**Calculated elastic constant C11 and transverse speed of sound for crystals that contain tin**

For 9 crystals that contain tin the table gives elastic constant C11 and transverse speed of sound, each value calculated at the GFN1-xTB level with tblite.

| crystal | C11 (GPa) | transverse speed of sound (km/s) |
|---|---|---|
| Si3Sn (R3m) | 118 | 3.059 |
| Si4GeSn (P3m1) | 115 | 2.998 |
| Ge7Sn (P-43m) | 101 | 2.410 |
| Ge5Sn3 (P-43m) | 92 | 2.092 |
| SiGe2Sn3 (P3m1) | 100 | 2.039 |
| Si3Ge3Sn2 (P3m1) | 86 | 2.003 |
| Si3Sn7 (R3m) | 90 | 1.996 |
| SiSn2 (P3m1) | 88 | 1.930 |
| Si6SnPb (R3m) | 94 | 1.775 |

The elastic constant C11 and the transverse speed of sound go the same way on the whole, in that the higher the one, the higher the other, as a rule rather than without fail. Compare Si6SnPb with Si3Ge3Sn2. The elastic constant C11 is higher for Si6SnPb (94 GPa against 86 GPa), but the transverse speed of sound of Si6SnPb is lower (1.775 km/s against 2.003 km/s). If you run down the column, Si3Sn has the highest elastic constant C11 at 118 GPa, and Si3Ge3Sn2 has the lowest at 86 GPa.